Table of mean nearest-neighbour distance, layer spacing and interlayer binding energy for sheets that contain selenium

This table holds 13 sheets that contain selenium. For each one it gives the mean nearest-neighbour distance, layer spacing and interlayer binding energy, as calculated with PET-OMat-S+D3(BJ) in UPET.

```
crystal                             form  mean nearest-neighbour distance (Å)  layer spacing (Å)  binding energy of the two layers (J/m²)
PtSe2      parallel, Se over a deeper Se                                2.516              4.993                                     0.65
PtSeS            turned 180°, Se over Se                                2.442              5.143                                     0.53
TiSe2            turned 180°, Se over Ti                                2.564              6.150                                     0.44
HfSe2               parallel, Se over Hf                                2.670              6.283                                     0.36
WSeS                 parallel, Se over W                                2.454              6.301                                     0.53
WTeSe            turned 180°, Te over Se                                2.606              7.223                                     0.39
Ga2SeS               parallel, S over Ga                                2.413              7.789                                     0.29
BiSbSe3          turned 180°, Se over Sb                                2.858              9.642                                     0.34
Bi2Se3              parallel, Se over Bi                                2.901              9.693                                     0.33
BiSbTeSe2        turned 180°, Se over Te                                2.904              9.777                                     0.35
Sb2Te2Se            parallel, Se over Sb                                2.948             10.034                                     0.36
Bi2TeSe2            parallel, Se over Se                                2.943             10.787                                     0.18
Sc2CdSe4         turned 180°, Se over Sc                                2.554             12.958                                     0.32
```

As a rule, the interlayer binding energy is lower where the layer spacing is larger. The rule does not always hold. Compare Sb2Te2Se and Ga2SeS: layer spacing 10.034 Å and 7.789 Å, interlayer binding energy 0.36 J/m² and 0.29 J/m². Here the crystal with the larger layer spacing has the higher interlayer binding energy, against the trend. The layer spacing ranges from 4.993 Å for PtSe2 to 12.958 Å for Sc2CdSe4.